Calculations with PBE in VASP 6.6.1 supplied the density, volume per atom and density of states near the Fermi level for the 9 crystals that contain aluminium listed here. No calculation was needed for the mean atomic mass, which is fixed by the composition of each crystal.

| crystal | density (g/cm³) | volume per atom (Å³) | mean atomic mass (u) | DOS within 0.2 eV of the Fermi level (states/eV per atom) |
|---|---|---|---|---|
| AlCoBi2O6 (P4/mmm) | 9.11 | 10.93 | 60.0 | 0.299 |
| Cr6AlSi (Pm-3) | 6.47 | 11.78 | 45.9 | 0.733 |
| Al4CoNi2Ru (R-3m) | 6.44 | 12.41 | 48.2 | 0.472 |
| Al2Cu3 (C2/m) | 6.21 | 13.07 | 48.9 | 0.250 |
| Al4NiPtRu2 (R-3m) | 8.75 | 13.37 | 70.5 | 0.394 |
| Al3Ni (Cmmm) | 4.06 | 14.26 | 34.9 | 0.412 |
| Al5W3 (P4/mmm) | 9.24 | 15.43 | 85.8 | 0.601 |
| TiAl2Rh (R-3m) | 5.46 | 15.58 | 51.2 | 0.987 |
| ZnAl4 (R-3m) | 3.54 | 16.25 | 34.7 | 0.378 |

Of all the entries, Al5W3 shows the highest density and ZnAl4 the lowest: 9.24 g/cm³ against 3.54 g/cm³. Read row by row, the table suggests that the mean atomic mass mostly follows the density upward. One departure from the rule concerns Cr6AlSi and TiAl2Rh. Although Cr6AlSi has the higher density (6.47 g/cm³, compared with 5.46 g/cm³), its mean atomic mass of 45.9 u is lower than the 51.2 u of TiAl2Rh. The atoms of TiAl2Rh are heavier than those of Cr6AlSi, yet TiAl2Rh is the less dense crystal. The reason is its larger volume per atom, 15.58 Å³ compared with 11.78 Å³. AlCoBi2O6 and Al5W3 have nearly the same density, 9.11 g/cm³ and 9.24 g/cm³, but clearly different mean atomic masses: 60.0 u and 85.8 u.